# Exercise: gap between filled and empty levels, change in volume per atom and distance to the site's neighbours of point defects in crystals that contain silicon

This exercise uses calculated data for 15 point defects in crystals that contain silicon. The table gives gap between filled and empty levels, change in volume per atom and distance to the site's neighbours, obtained with HISS in the unnamed plane-wave code.

| crystal | crystal structure | defect | gap between filled and empty levels (eV) | change in volume (%) | mean distance to neighbours (Å) |
|---|---|---|---|---|---|
| WSi2 | P6_222 | 16.7% Sn | 0.26 | 7.739 | 2.70 |
| BaSi2 | Pnma | Mn-doped, cell of 24 atoms | 0.68 | 0.251 | 2.61 |
| CuAgHgSiSe4 | I-4 | Zn-doped, cell of 32 atoms | 1.54 | -1.364 | 2.54 |
| TiFe4Si3 | P4/mmm | Sn-doped, cell of 32 atoms | 1.62 | 2.763 | 2.44 |
| CdSiP2 | I-42d | Mo-doped, cell of 40 atoms | 1.63 | -0.862 | 2.39 |
| BeAg2SiS4 | I-4 | Sn-doped, cell of 40 atoms | 3.61 | 2.056 | 2.37 |
| SiO2 | Ibam | 8.33% Se | 6.03 | 8.766 | 2.20 |
| CaSiO3 | cubic perovskite | Bi-doped, cell of 40 atoms | 1.32 | 8.873 | 2.03 |
| SiC | P6_3mc | W-doped, cell of 32 atoms | 1.30 | 2.671 | 2.02 |
| Si3N4 | P6_3/m | Pt-doped, cell of 42 atoms | 2.25 | 1.288 | 1.97 |
| MgSiO3 | Cmcm | B-doped, cell of 60 atoms | 3.17 | 1.374 | 1.95 |
| Si2N2O | Cmc2_1 | Nb-doped, cell of 40 atoms | 3.02 | 2.577 | 1.95 |
| HfSiO4 | I4_1/amd | W-doped, cell of 48 atoms | 3.05 | 2.334 | 1.86 |
| Y2Si2O7 | P2_1/m | Ga-doped, cell of 44 atoms | 2.11 | 1.728 | 1.80 |
| Ag2HgSiSe2S2 | C2 | O-doped, cell of 32 atoms | 1.66 | -1.762 | 1.58 |

The change in volume per atom ranges from -1.762 % for O-doped Ag2HgSiSe2S2 to 8.873 % for Bi-doped CaSiO3. So Bi-doped CaSiO3 has the largest value, and O-doped Ag2HgSiSe2S2 has the smallest. We look for a trend between the change in volume per atom and the distance to the site's neighbours. This table shows none. Consider only the 3 crystals that contain silver. Their mean change in volume per atom comes to -0.357 %. The remaining crystals give a mean of 3.292 %.